### How crystals that contain tellurium compare in formation energy and density

Here are 8 crystals that contain tellurium with their formation energy and density. Every value comes from an r2SCAN+D3(BJ)-ATM calculation run in the unnamed code.

```
crystal,structure,formation energy (eV/atom),density (g/cm³)
Te2H16C11,P-1,-0.0405,2.222
Ga2TeSe,R3m,-0.5215,5.187
InGeTe3,P-31m,-0.2673,5.878
GaInTe3,R32,-0.2382,6.301
MoTeSe,Pnma,-0.5154,7.087
InAuTe2,I-42d,-0.2708,7.149
Bi3Te2S,P-3m1,-0.2459,7.790
Bi3Te2O,P-3m1,-0.3081,8.804
```

Bi3Te2O has the highest density in the table, at 8.804 g/cm³, and Te2H16C11 the lowest, at 2.222 g/cm³. Sorting the crystals by formation energy does not bring any clear order to their densities.